**Data for point defects in crystals that contain gallium: maximum gap near the Fermi level and maximum atomic spin moment**

The following table contains calculated values of the maximum gap near the Fermi level and maximum atomic spin moment for 9 point defects in crystals that contain gallium. The calculations were carried out in SIESTA with PBE. Prior to these calculations, all structures were relaxed with PBEsol.

| crystal | crystal structure | defect | max. gap near the Fermi level (eV) | max. spin moment of an atom (μB) |
|---|---|---|---|---|
| ScGaO3 | R3c | Sc vacancy, cell of 39 atoms | 3.442 | 0.52 |
| Sc2AlGaO6 | R3 | Sc vacancy (site 1 of 2), cell of 39 atoms | 4.263 | 0.42 |
| AlGaIn2O6 | P-6m2 | Zn-doped, cell of 40 atoms | 1.900 | 0.15 |
| AlGa2As3 | Imm2 | Al vacancy, cell of 29 atoms | 0.890 | 0.23 |
| YGaO3 | R32 | Ga vacancy, cell of 39 atoms | 3.326 | 0.19 |
| ScGaIn2O6 | R3 | Ga vacancy, cell of 39 atoms | 2.422 | 0.36 |
| Al2GaInO6 | Cm | Al vacancy (6-fold site), cell of 29 atoms | 2.502 | 0.66 |
| AlGaInN3 | Imm2 | In vacancy, cell of 29 atoms | 0.833 | 0.65 |
| GaInO3 | R32 | In vacancy, cell of 39 atoms | 1.351 | 0.50 |

- In this set, the maximum atomic spin moment is largest for the Al vacancy in Al2GaInO6 and smallest for Zn-doped AlGaIn2O6, with values of 0.66 μB and 0.15 μB.
- No clear relation between the maximum atomic spin moment and the maximum gap near the Fermi level is seen in this table.
- Although the maximum atomic spin moment of the Al vacancy in Al2GaInO6 (0.66 μB) is close to that of the In vacancy in AlGaInN3 (0.65 μB), their maximum gap near the Fermi level differs clearly: 2.502 eV against 0.833 eV.